**Results for films with (11-20) faces: ionisation energy, minimum direct gap and surface energy**

Calculations with PBEsol, performed in Quantum ESPRESSO 7.5, provide the ionisation energy, minimum direct gap and surface energy of the 20 films with (11-20) faces tabulated below.

| crystal | crystal structure | film | ionisation energy (eV) | minimum direct gap (eV) | surface energy (J/m²) |
|---|---|---|---|---|---|
| Ga2In3As5(11-20) | R3m | 4.2 Å | 5.18 | 1.700 | 0.5 |
| AlInO3(11-20) | R3m | 8.1 Å | 6.57 | 1.607 | 1.4 |
| Ca2SbCl(11-20) | P3m1 | 4.6 Å | 4.22 | 1.533 | 0.4 |
| Al2CS(11-20) | R3m | 6.9 Å | 4.90 | 1.118 | 1.3 |
| GaInN2(11-20) | P3m1 | 5.0 Å | 5.33 | 0.619 | 1.5 |
| AlN(11-20) | wurtzite | 9.4 Å | 5.90 | 3.015 | 2.4 |
| MgZn3Se2S2(11-20) | P3m1 | 7.8 Å | 5.97 | 2.403 | 0.4 |
| MgScGaO4(11-20) | R3m | 8.2 Å | 5.72 | 3.080 | 1.2 |
| Zn3Cd2Se2S3(11-20) | R3m | 4.0 Å | 6.01 | 2.448 | 0.3 |
| Ca2SbBr(11-20) | P-6m2 | 10.6 Å | 4.46 | 1.202 | 0.1 |
| SnPb4Se3S2(11-20) | R-3m | 8.5 Å | 4.43 | 0.884 | 0.3 |
| In2AsP(11-20) | R3m | 6.3 Å | 5.05 | 0.800 | 0.6 |
| In4AsP2N(11-20) | R3m | 6.1 Å | 5.05 | 0.694 | 0.6 |
| MgSiN2(11-20) | R-3m | 7.1 Å | 4.16 | 1.321 | 2.6 |
| GeSn2C(11-20) | R3m | 3.9 Å | 4.60 | 0.601 | 0.6 |
| Al4GaSb4P(11-20) | R3m | 4.3 Å | 5.22 | 1.544 | 0.5 |
| AlGa4P5(11-20) | R3m | 5.8 Å | 5.47 | 0.504 | 1.0 |
| AuAsTe2(11-20) | P3m1 | 7.0 Å | 4.64 | 0.161 | 0.1 |
| Zn4TeSe2S(11-20) | P3m1 | 4.0 Å | 5.94 | 2.837 | 0.3 |
| Al2O3(11-20) | R3m | 7.6 Å | 6.73 | 3.324 | 1.7 |

Within this set, the surface energy shows no evident dependence on the ionisation energy. Taken as a group, the 4 crystals that contain nitrogen have a mean surface energy of 1.8 J/m², against 0.7 J/m² for the rest of the table.